The table below lists the bulk modulus, volume per atom, Poisson's ratio and elastic constant C13 of 11 crystals of space group P3m1, calculated with GFN1-xTB in tblite 0.8.0.

| crystal | bulk modulus (GPa) | volume per atom (Å³) | Poisson's ratio | C13 (GPa) |
|---|---|---|---|---|
| In4As3P | 56.4 | 27.7 | 0.37 | 39.0 |
| Al6SbP5 | 70.6 | 22.0 | 0.37 | 37.7 |
| SiSn2 | 60.0 | 29.8 | 0.36 | 40.7 |
| Ga4SbAs2P | 58.7 | 24.8 | 0.32 | 30.8 |
| GaIn2P3 | 70.2 | 24.9 | 0.32 | 45.6 |
| Ga5InSbAs5 | 58.5 | 25.0 | 0.31 | 33.0 |
| Ga6SbAs2P3 | 62.8 | 24.0 | 0.30 | 31.8 |
| Ga2AsP | 63.2 | 23.2 | 0.28 | 30.0 |
| GaAlP2 | 68.7 | 21.9 | 0.27 | 32.7 |
| Ga3AsP2 | 64.9 | 23.0 | 0.27 | 34.5 |
| Si5PbC6 | 183.8 | 12.2 | 0.24 | 77.8 |

- As a rule, though with some exceptions, the crystals with the higher bulk moduli have the smaller volumes per atom.
- GaIn2P3 goes against this trend. Its bulk modulus is higher than that of Ga2AsP, 70.2 GPa against 63.2 GPa. Yet its volume per atom is larger, 24.9 Å³ against 23.2 Å³.
- SiSn2 shows the largest volume per atom in the table (29.8 Å³), while the smallest belongs to Si5PbC6 (12.2 Å³).